### Results for crystals of space group R-3m: density, mean nearest-neighbour distance, maximum zone-centre phonon frequency without LO shift and minimum optical phonon frequency

The table lists the density, mean nearest-neighbour distance, maximum zone-centre phonon frequency without LO shift and minimum optical phonon frequency of 14 crystals of space group R-3m. All values come from calculations with GFN1-xTB in tblite 0.8.0.

```
crystal   density (g/cm³)  mean nearest-neighbour distance (Å)  max. phonon at Γ, no LO shift (cm⁻¹)  min. optical phonon at Γ (cm⁻¹)
CuAg3Br4              6.2                                2.847                                   155                               37
ZnPb6Se7              8.7                                2.924                                   190                              -25
CuAg3Cl4              5.4                                2.701                                   240                               45
Al2AsP                4.0                                2.546                                   273                              157
Al4AsP3               3.4                                2.554                                   274                               88
SiGe3                 4.3                                2.479                                   379                               46
ZrTi4N5               6.3                                2.094                                   491                               98
Ti4MoC5               5.8                                2.142                                   588                               89
HfTi6C7               6.5                                2.140                                   642                               76
ZrSi5N8               4.3                                1.862                                   756                              154
HfSi5N8               5.4                                1.859                                   759                              137
TiSi5N8               4.0                                1.835                                   776                              -85
Si5CN8                3.7                                1.818                                   849                             -699
GeC                   5.4                                1.796                                   941                              130
```

GeC shows the highest maximum zone-centre phonon frequency without LO shift in the table, at 941 cm⁻¹, while CuAg3Br4 shows the lowest maximum zone-centre phonon frequency without LO shift, at 155 cm⁻¹. The mean nearest-neighbour distance and the maximum zone-centre phonon frequency without LO shift mostly run in opposite directions: a larger mean nearest-neighbour distance usually comes with a lower maximum zone-centre phonon frequency without LO shift. Compared with CuAg3Br4, ZnPb6Se7 has a larger mean nearest-neighbour distance (2.924 Å against 2.847 Å) and still a maximum zone-centre phonon frequency without LO shift that is higher (190 cm⁻¹ against 155 cm⁻¹). The maximum zone-centre phonon frequency without LO shift neither rises nor falls all the way along TiSi5N8 776 cm⁻¹, ZrSi5N8 756 cm⁻¹, HfSi5N8 759 cm⁻¹, where a single element descends its group. Among the crystals that contain carbon, 4 in number, the maximum zone-centre phonon frequency without LO shift averages 755 cm⁻¹. Among the rest it averages 429 cm⁻¹.

Negative entries in this table stand for imaginary phonon frequencies. Where one appears, the structure is not stable in the form given.